I ran PET-OMat-S calculations in UPET for 16 crystals that contain sulfur, and the table collects their formation energy and mean nearest-neighbour distance. The mean atomic mass column comes from the chemical formula alone.

| crystal | structure | mean atomic mass (u) | formation energy (eV/atom) | mean nearest-neighbour distance (Å) |
|---|---|---|---|---|
| Pb4Te2SeS | C2 | 149.4 | -0.4590 | 3.03 |
| SnPb3S4 | Pm-3m | 108.6 | -0.5168 | 2.98 |
| HgSnPb4S6 | P-3m1 | 111.7 | -0.4230 | 2.93 |
| Ge4SnSe4S | C2/m | 75.7 | -0.2354 | 2.75 |
| MnPbS2 | C2/m | 81.6 | -0.4882 | 2.72 |
| Zn2Pb3Se2S3 | R3m | 100.6 | -0.4713 | 2.63 |
| Hf3P2S3 | P-62m | 86.7 | -1.1286 | 2.56 |
| PtSn3S8 | R-3m | 67.3 | -0.3999 | 2.49 |
| Zn4Cd4TeSeS6 | Fmm2 | 69.4 | -0.6570 | 2.46 |
| ZnCd2S3 | C2 | 64.4 | -0.6948 | 2.45 |
| ZnS | R3m | 48.7 | -0.8193 | 2.36 |
| Ni3Bi3S8 | R-3m | 75.7 | -0.1575 | 2.36 |
| Cu3AsSe3S | R3m | 66.8 | -0.1590 | 2.34 |
| Co3Sn2S2 | R-3m | 68.3 | -0.3625 | 2.31 |
| CrCuS2 | R3m | 44.9 | -0.5292 | 2.29 |
| FeCu3Se2S2 | Cmm2 | 58.6 | -0.2381 | 2.28 |

The largest mean nearest-neighbour distance in the table belongs to Pb4Te2SeS (3.03 Å), the smallest to FeCu3Se2S2 (2.28 Å). Crystals with a higher mean atomic mass mostly have a larger mean nearest-neighbour distance as well, though not in every case.

One exception is Ni3Bi3S8: its mean atomic mass is higher than that of PtSn3S8 (75.7 u against 67.3 u), yet its mean nearest-neighbour distance is smaller (2.36 Å against 2.49 Å). Co3Sn2S2 and ZnCd2S3 likewise do not fit. Of the two, Co3Sn2S2 has the higher mean atomic mass, 68.3 u as opposed to 64.4 u, yet I get a mean nearest-neighbour distance of 2.31 Å for Co3Sn2S2, which is smaller than the 2.45 Å of ZnCd2S3.